## Calculated density and volume per atom for crystals that contain calcium

The table lists the density and volume per atom of 13 crystals that contain calcium, calculated with MACE-MPA-0 in MACE.

```
crystal     structure  density (g/cm³)  volume per atom (Å³)
Ca2HN           P-3m1              2.3                  16.9
CaCO3            Pnma              2.6                  12.8
Ca3In           Fm-3m              3.1                  31.9
Ca3GeO          Pm-3m              3.2                  21.9
Ca4Sb2Se        P-6m2              3.3                  35.1
Ca2RuH6         Fm-3m              3.3                  10.5
CaO         rock salt              3.3                  14.1
BaCa2As2       Cmc2_1              3.9                  31.4
Ca3BiN          Pm-3m              4.8                  23.8
CaTi2PbO6        I4mm              5.4                  13.6
BaCaNb2O6        Imm2              5.6                  13.5
SrCaDySbO6      F-43m              5.8                  14.6
CaHfTiPbO6        I-4              7.4                  12.8
```

Here the volume per atom does not follow the density in any obvious way. Density is the mean atomic mass divided by the volume per atom. With mass in u and volume in Å³, multiplying by 1.6605 gives g/cm³. In this set, the density is highest for CaHfTiPbO6 (7.4 g/cm³) and lowest for Ca2HN (2.3 g/cm³).

Some of these crystals exist only on paper, and calculations like these cannot tell which ones can be made.